# A table of density, formation energy and volume per atom for crystals that contain aluminium

The density, formation energy and volume per atom of 17 crystals that contain aluminium fill the table below. None of these numbers is measured. VASP 6.6.1 computes them all with LDA.

```
crystal     structure  density (g/cm³)  formation energy (eV/atom)  volume per atom (Å³)
AlAgPbAs2        Pmmm            6.267                        0.23                26.066
Al5InSb6         P31m            4.599                       -0.12                29.496
Al5W           P6_322            5.925                       -0.17                14.888
CaAl2          I4/mmm            2.494                       -0.17                20.871
Al2InBP4          R3m            3.308                       -0.21                19.042
AlRe2B2          Cmmm           13.394                       -0.23                10.439
Al8Cu3Rh           C2            4.910                       -0.32                14.357
Al6SbAs3N2       P3m1            3.954                       -0.40                18.772
Al2AsN         Pmn2_1            3.962                       -0.85                14.973
ZnAlGaS4          I-4            3.486                       -0.97                19.758
Al3InN4          Cmmm            5.654                       -1.08                 9.243
Al2CdS4        spinel            3.709                       -1.11                18.841
ScAl2GaN4          Pm            4.117                       -1.50                11.327
YSc2AlN4       P4/mmm            4.830                       -1.93                11.252
Al2Cd3SiO8         Cm            5.926                       -2.29                10.954
SrTiAl2O6         R32            4.858                       -3.25                 9.756
La2ScAlO6       P-6m2            5.375                       -3.66                13.771
```

Crystals with a larger volume per atom mostly have a higher formation energy as well. Compare Al2CdS4 with AlRe2B2. The volume per atom is larger for Al2CdS4, 18.841 Å³ against 10.439 Å³, and still the formation energy of Al2CdS4 is lower: -1.11 eV/atom against -0.23 eV/atom. Compare La2ScAlO6 with Al3InN4 and the rule fails again. The volume per atom is larger for La2ScAlO6, 13.771 Å³ rather than 9.243 Å³. The formation energy, however, is lower for La2ScAlO6: -3.66 eV/atom, where Al3InN4 has -1.08 eV/atom. The 3 crystals that contain oxygen have a mean formation energy of -3.07 eV/atom, while the others average -0.63 eV/atom. Calculations with LDA usually give slightly smaller volumes than measurement, and correspondingly slightly higher densities.